**A table of outward shift of the neighbours and maximum shift of a host atom for point defects in crystals that contain arsenic**

For 8 point defects in crystals that contain arsenic, the following table gives the outward shift of the neighbours and maximum shift of a host atom as calculated with PET-OMat-S in UPET 0.3.1.

| crystal | crystal structure | defect | mean outward shift of neighbours (Å) | max. shift of a host atom (Å) |
|---|---|---|---|---|
| In3Sb2As | P3m1 | As-on-Sb antisite (site 1 of 2), cell of 24 atoms | -0.125 | 0.14 |
| Zr2As3P | Pm | P vacancy (7-fold site), cell of 23 atoms | 0.028 | 0.14 |
| AlGa2As2P | Imm2 | P-on-As antisite, cell of 30 atoms | -0.070 | 0.07 |
| Al6Sb3As2P | P3m1 | Sb-on-Al antisite (site 4 of 6), cell of 48 atoms | 0.236 | 0.24 |
| In4SbAsP2 | P-4m2 | Sb-on-As antisite, −0.75% biaxial strain in the (001) plane, cell of 32 atoms | 0.125 | 0.13 |
| GaIn2SbAs2 | Imm2 | Ga-on-Sb antisite, cell of 30 atoms | -0.144 | 0.18 |
| NiRhAs | P4/nmm | As-on-Rh antisite, cell of 24 atoms | 0.037 | 0.14 |
| Al2Ga3SbAs4 | R3m | Sb-on-As antisite (site 4 of 4), cell of 30 atoms | 0.141 | 0.15 |

- Of all the crystals in the table, the Sb-on-Al antisite in Al6Sb3As2P has the largest outward shift of the neighbours at 0.236 Å, while the Ga-on-Sb antisite in GaIn2SbAs2 has the smallest outward shift of the neighbours at -0.144 Å.
- The maximum shift of a host atom does not follow the outward shift of the neighbours in any obvious way across this set of crystals.
- If we split the table, the 3 crystals that contain indium come to a mean outward shift of the neighbours of -0.048 Å, against 0.074 Å for all others.